**Comparison of electron affinity, band gap and ionisation energy across films that contain gallium**

This table collects the electron affinity, band gap and ionisation energy of 16 films that contain gallium. The values come from PBE0@PBE calculations carried out in GPAW 26.7.0. Prior to the calculations, each structure was relaxed using PBEsol.

| crystal | crystal structure | film | electron affinity (eV) | band gap (eV) | ionisation energy (eV) |
|---|---|---|---|---|---|
| Al3GaO6(11-20) | R-3 | 7.3 Å | 3.44 | 5.6 | 9.01 |
| AlGaO3(10-11) | R-3 | 8.1 Å | 3.67 | 5.3 | 9.01 |
| Ga3AlN4(11-20) | P3m1 | 6.3 Å | 3.09 | 4.0 | 7.13 |
| GaAlN2(11-20) | P3m1 | 6.3 Å | 2.86 | 4.3 | 7.12 |
| AlGa2N3(11-20) | P3m1 | 9.5 Å | 3.14 | 3.8 | 6.99 |
| GaAgSe2(110) | I-42d | 6.3 Å | 3.88 | 2.9 | 6.81 |
| AlGaB2N4(010) | Cm | 4.2 Å | 3.18 | 3.5 | 6.68 |
| AlGaInN3(100) | P2_1 | 9.8 Å | 3.46 | 3.2 | 6.66 |
| Al3GaP4(010) | Cm | 9.6 Å | 3.41 | 3.1 | 6.53 |
| Al2GaP3(11-20) | P3m1 | 5.8 Å | 4.65 | 1.8 | 6.41 |
| Ga2AsP(11-20) | P3m1 | 5.9 Å | 3.98 | 2.2 | 6.20 |
| GaP(110) | zinc blende | 7.7 Å | 3.62 | 2.5 | 6.15 |
| Ga3InP4(010) | Cm | 7.8 Å | 3.50 | 2.6 | 6.09 |
| Ga3AsP2(010) | Cm | 5.8 Å | 4.39 | 1.6 | 6.03 |
| Al2GaAs3(11-20) | P3m1 | 6.0 Å | 4.48 | 1.5 | 5.99 |
| GaAs(10-10) | wurtzite | 13.8 Å | 3.45 | 2.1 | 5.57 |

Crystals with a larger band gap tend to have a higher ionisation energy as well. Ga3InP4(010) and Al2GaP3(11-20) depart from this. Ga3InP4(010) has the larger band gap (2.6 eV against 1.8 eV), yet its ionisation energy is lower (6.09 eV against 6.41 eV). Averaged over the 4 crystals that contain arsenic, the band gap is 1.9 eV. The remaining crystals average 3.5 eV. The largest band gap in the table belongs to Al3GaO6(11-20) (5.6 eV), the smallest to Al2GaAs3(11-20) (1.5 eV).